## Point defects in crystals that contain germanium and their maximum atomic spin moment, distance to the site's neighbours and maximum gap near the Fermi level

Below are 7 point defects in crystals that contain germanium. Their maximum atomic spin moment, distance to the site's neighbours and maximum gap near the Fermi level were calculated with PBEsol. The program was Quantum ESPRESSO 7.5.

```
crystal    crystal structure                             defect  max. spin moment of an atom (μB)  mean distance to neighbours (Å)  max. gap near the Fermi level (eV)
Ge3Sb2O9                   –  Al-doped, sheet, cell of 28 atoms                               0.2                            1.758                                 3.7
SiGeN2O                   Cm                             25% Al                               0.2                            1.823                                 3.2
Si2GeO6                   C2                            4.17% N                               0.5                            1.770                                 3.1
HfTi2GeO8                 P3                            4.17% N                               0.5                            1.952                                 2.6
SiGeO4                Pmn2_1                            12.5% N                               0.6                            1.858                                 1.5
HfGe3O8                 Cmmm                            6.25% N                               0.7                            1.966                                 1.1
GeO2                I4_1/amd          P-doped, cell of 30 atoms                               0.4                            2.240                                 0.8
```

The maximum gap near the Fermi level and the distance to the site's neighbours tend to move in opposite directions. There may be exceptions. Not every pair follows the trend. For SiGeN2O with 25% Al, the maximum gap near the Fermi level is 3.2 eV and the distance to the site's neighbours is 1.823 Å. For Si2GeO6 with 4.17% N, they are 3.1 eV and 1.770 Å. So SiGeN2O with 25% Al has the larger maximum gap near the Fermi level but the larger distance to the site's neighbours. The maximum gap near the Fermi level ranges from 0.8 eV for P-doped GeO2 to 3.7 eV for Al-doped Ge3Sb2O9.